Formation energy and elastic constant C11 of crystals that contain lithium

This table gathers calculated formation energy and elastic constant C11 for 9 crystals that contain lithium. The calculations were done in MACE with MACE-MPA-0.

| crystal | structure | formation energy (eV/atom) | C11 (GPa) |
|---|---|---|---|
| LiNi8 | I4/mmm | 0.010 | 294 |
| Li2LaCd | Heusler | −0.104 | 36 |
| LiTaRu2 | Heusler | −0.193 | 300 |
| LiZnFe2As2 | P4mm | −0.269 | 145 |
| Li4GaIn2As | R-3m | −0.322 | 65 |
| CsLiI2 | P-3m1 | −1.418 | 20 |
| LiYTeSe | P3m1 | −1.496 | 67 |
| LiAlO2 | P4_12_12 | −2.871 | 138 |
| NaLiTi4O8 | F-43m | −2.938 | 170 |

The formation energy spans from −2.938 eV/atom for NaLiTi4O8 to 0.010 eV/atom for LiNi8. The formation energy does not follow the elastic constant C11 in any obvious direction for this set.